# Worked example: shear modulus, minimum optical phonon frequency, mean nearest-neighbour distance and maximum zone-centre phonon frequency without LO shift of crystals of space group Pmm2

The table holds calculated shear modulus, minimum optical phonon frequency, mean nearest-neighbour distance and maximum zone-centre phonon frequency without LO shift for 17 crystals of space group Pmm2. The method was PET-MAD-S 1.6, and the program was UPET.

```
crystal     shear modulus (GPa)  min. optical phonon at Γ (cm⁻¹)  mean nearest-neighbour distance (Å)  max. phonon at Γ, no LO shift (cm⁻¹)
Si3SnC4                     152                            172.2                               1.9204                                852.86
Si3GeSnC3                    94                            104.9                               2.0113                                802.03
Al2B4AsP5                    90                             95.5                               2.0676                                754.81
AlGaSbN                      37                             94.0                               2.1322                                735.71
NbMoCN                      175                            186.6                               2.2016                                664.35
NbVN2                       224                            258.6                               2.1366                                642.51
ZrHf3CN3                    149                             96.5                               2.2672                                586.03
Ca2Li2AsP                    31                             68.1                               2.6494                                456.74
Al4SbAs2P                    38                             72.5                               2.4512                                407.95
Si5Ge8Pb3                    32                             23.3                               2.4883                                378.86
TaNb3As2P2                   96                             72.4                               2.5656                                347.76
AlGaBiSb                     26                             50.8                               2.6984                                311.52
Ta3Nb3Al2                    60                             82.6                               2.6389                                292.85
Hg4SeS3                      13                             20.8                               2.5824                                264.93
MgCdHg2Te4                   11                             18.1                               2.8182                                249.47
Cd3Cu5                       27                             52.1                               2.6328                                215.17
GeSn2Pb                      18                             33.8                               2.7565                                207.20
```

Of all the crystals, MgCdHg2Te4 has the largest mean nearest-neighbour distance. It is 2.8182 Å. At the other end stands Si3SnC4, with 1.9204 Å. As a rule, the mean nearest-neighbour distance is smaller in the crystals whose maximum zone-centre phonon frequency without LO shift is higher. The rule is not strict. The trend has exceptions. One is Ca2Li2AsP. Its maximum zone-centre phonon frequency without LO shift is 456.74 cm⁻¹, above the 347.76 cm⁻¹ of TaNb3As2P2. But its mean nearest-neighbour distance, 2.6494 Å, is larger than the 2.5656 Å of TaNb3As2P2.